Calculations with PBE in Quantum ESPRESSO supply the work function, surface energy and density of states near the Fermi level of the 10 films with (11-20) faces shown below.

| crystal | crystal structure | film | work function (eV) | surface energy (J/m²) | DOS within 0.2 eV of the Fermi level (states/eV per atom) |
|---|---|---|---|---|---|
| Ru(11-20) | hcp | 5.4 Å | 4.540 | 3.3 | 1.60 |
| Nb3W2Mo(11-20) | P3m1 | 9.1 Å | 4.482 | 2.6 | 0.88 |
| Sb(11-20) | R-3m | 4.4 Å | 4.300 | 0.2 | 0.31 |
| MoN(11-20) | P6_3/mmc | 7.1 Å | 4.235 | 2.3 | 0.61 |
| TaNbC2(11-20) | P-6m2 | 4.7 Å | 4.145 | 3.2 | 0.80 |
| VMoN2(11-20) | P-6m2 | 4.2 Å | 3.997 | 2.6 | 0.80 |
| Zr2CS(11-20) | P6_3/mmc | 3.4 Å | 3.993 | 1.7 | 0.62 |
| Nb2CN(11-20) | P3m1 | 4.9 Å | 3.876 | 1.3 | 0.37 |
| TiWC(11-20) | P3m1 | 4.5 Å | 3.644 | 3.2 | 0.78 |
| ZrTiN2(11-20) | P-6m2 | 6.2 Å | 3.519 | 2.3 | 0.56 |

The density of states near the Fermi level ranges from 0.31 states/eV per atom for Sb(11-20) to 1.60 states/eV per atom for Ru(11-20). Crystals with a higher surface energy tend, on the whole, to have a higher density of states near the Fermi level as well. An exception is found in TiWC(11-20) and Nb3W2Mo(11-20). The surface energy of TiWC(11-20) is higher (3.2 J/m² against 2.6 J/m²), but its density of states near the Fermi level, at 0.78 states/eV per atom, is lower than that of Nb3W2Mo(11-20), at 0.88 states/eV per atom.